What follows is a table of 10 films that contain germanium. The electron affinity, ionisation energy and minimum direct gap given for each were calculated in SIESTA with revPBE. The geometry of each crystal comes from an earlier relaxation with PBEsol, which is a different method from the one used here.

```
crystal	crystal structure	film	electron affinity (eV)	ionisation energy (eV)	minimum direct gap (eV)
Si3Ge(010)	Cc	10.0 Å, H-capped	3.8	4.1	0.230
Ge2Sb2Te5(010)	Cm	6.0 Å	3.6	4.1	0.496
GeTe(11-20)	R3m	12.5 Å	3.8	4.4	0.636
Si2Ge3Sn(11-20)	P3m1	6.1 Å, H-capped	2.9	4.6	1.645
Si4GeC3(010)	Cm	8.0 Å	4.1	4.6	0.868
Si2GeC(100)	Pmn2_1	10.1 Å	4.4	4.7	0.712
CdGeP2(110)	I-42d	6.1 Å	4.6	5.2	0.598
TiGe2O6(001)	C2	5.8 Å	4.6	7.1	2.447
MgGeO3(100)	C2/m	18.5 Å	4.7	7.6	3.091
SiGeO4(001)	P-42_1m	5.6 Å	5.0	7.8	3.061
```

Crystals with a higher ionisation energy tend to have a larger electron affinity as well, though the rule is not without exceptions. Compare Si2Ge3Sn(11-20) with Si3Ge(010). The ionisation energy is 4.6 eV for Si2Ge3Sn(11-20) and 4.1 eV for Si3Ge(010), so that of Si2Ge3Sn(11-20) is higher. Even so, the electron affinity of Si2Ge3Sn(11-20), 2.9 eV, is smaller than that of Si3Ge(010), 3.8 eV. Averaged over the 3 crystals that contain oxygen, the ionisation energy comes to 7.5 eV, compared with 4.5 eV for the rest.